Minimum optical phonon frequency, mean nearest-neighbour distance and band gap across crystals of space group P4/mmm that contain oxygen

Below are 6 crystals of space group P4/mmm that contain oxygen. The minimum optical phonon frequency, mean nearest-neighbour distance and band gap in the table come from PBEsol calculations run in VASP.

```json
[
  {"crystal": "La2ZnSiO6", "min. optical phonon at Γ (cm⁻¹)": -121.7, "mean nearest-neighbour distance (Å)": 1.987, "band gap (eV)": 0.647},
  {"crystal": "HfTiGe2O6", "min. optical phonon at Γ (cm⁻¹)": -248.7, "mean nearest-neighbour distance (Å)": 2.093, "band gap (eV)": 1.210},
  {"crystal": "HfTiSn2O6", "min. optical phonon at Γ (cm⁻¹)": -206.6, "mean nearest-neighbour distance (Å)": 2.126, "band gap (eV)": 1.088},
  {"crystal": "Ba2TaAlO6", "min. optical phonon at Γ (cm⁻¹)": 105.8, "mean nearest-neighbour distance (Å)": 2.133, "band gap (eV)": 0.878},
  {"crystal": "Zr2ZnPbO6", "min. optical phonon at Γ (cm⁻¹)": -268.2, "mean nearest-neighbour distance (Å)": 2.223, "band gap (eV)": 0.205},
  {"crystal": "BaNaZr2O6", "min. optical phonon at Γ (cm⁻¹)": -50.3, "mean nearest-neighbour distance (Å)": 2.250, "band gap (eV)": 0.000}
]
```

The mean nearest-neighbour distance and the band gap tend to move in opposite directions in this table. Compare HfTiSn2O6 with La2ZnSiO6: at 2.126 Å against 1.987 Å, the mean nearest-neighbour distance of HfTiSn2O6 is larger, while its band gap of 1.088 eV is larger than the 0.647 eV of La2ZnSiO6. The extremes of the band gap are HfTiGe2O6 at 1.210 eV and BaNaZr2O6 at 0.000 eV. The table lists imaginary phonon frequencies as negative numbers. If one appears, the structure in this form is not stable.